The table covers 15 crystals that contain zirconium. Their minimum optical phonon frequency and volume per atom were not measured but calculated, using SevenNet-0 as implemented in SevenNet. The mean atomic mass was worked out from the formula and was not part of the computed results.

```
crystal	structure	min. optical phonon at Γ (cm⁻¹)	mean atomic mass (u)	volume per atom (Å³)
ZrSiC2	R3m	141.56	35.8	13.35
ZrCoNiSi2	I-4m2	123.35	53.0	13.73
ZrHfB2	P4/mmm	115.78	72.8	14.48
ZrNiRuSi2	I-4m2	114.63	61.4	14.82
Zr3CN2	P-3m1	111.41	52.3	12.60
Zr3GeO8	Pmmm	57.74	39.5	12.51
ZrHfIr6B	P4mm	53.85	159.3	14.96
BaZrS3	P6_3/mmc	-53.62	64.9	26.01
Zr2Pb3S7	I4/mmm	-86.73	85.7	25.32
ZrHfSn2O6	P4mm	-102.38	60.3	14.77
Zr2Pb3O7	I4/mmm	-114.89	76.3	15.66
BaSr2Zr3O9	P-3m1	-126.50	48.7	15.00
SrZrSnPbO6	F-43m	-157.44	60.1	14.36
SrZrTi2O6	P4/mmm	-186.99	37.1	11.88
ZrHfGe2O6	P4mm	-262.56	51.1	14.20
```

A larger volume per atom tended to go with a higher mean atomic mass in this table. Not every pair followed it. BaZrS3 had a larger volume per atom than ZrHfIr6B (26.01 Å³ against 14.96 Å³), but a mean atomic mass of 64.9 u, which was lower than the 159.3 u of ZrHfIr6B. BaSr2Zr3O9 compared with ZrHfB2 is an exception too. Although the volume per atom of BaSr2Zr3O9 is larger (15.00 Å³ against 14.48 Å³), its mean atomic mass is lower: 48.7 u against 72.8 u. Although ZrNiRuSi2 and ZrHfIr6B were close in volume per atom, at 14.82 Å³ and 14.96 Å³, their mean atomic masses of 61.4 u and 159.3 u were clearly apart.

The table recorded imaginary phonon frequencies as negative values. Their presence meant that the structure, in this form, was not stable.